For 8 crystals of space group I-4m2, the volumes per atom were calculated with PBEsol. The calculations were done in VASP. The table shows the results. The calculations did not produce the mean atomic mass. It was worked out from the formula.

| crystal | mean atomic mass (u) | volume per atom (Å³) |
|---|---|---|
| SnBi | 164 | 30.00 |
| Hg7Se2S5 | 123 | 26.49 |
| InGeSbS4 | 62 | 21.74 |
| Si3Sn2C | 56 | 20.08 |
| Mg2Sn3O5 | 48 | 16.32 |
| TiNbCN | 42 | 10.24 |
| Zn4CuO5 | 41 | 11.72 |
| TiNbO4 | 34 | 12.13 |

The volume per atom ranges from 10.24 Å³ for TiNbCN to 30.00 Å³ for SnBi. The columns for mean atomic mass and volume per atom show a trend. The volume per atom mostly increases as the mean atomic mass increases. The trend does not hold for TiNbCN and TiNbO4. TiNbCN has a mean atomic mass of 42 u, while TiNbO4 has 34 u. However, TiNbCN has a volume per atom of 10.24 Å³, which is smaller than the 12.13 Å³ of TiNbO4. The mean volume per atom differs between two groups. It is 13.39 Å³ for the 3 crystals that contain oxygen. It is 21.71 Å³ for the others.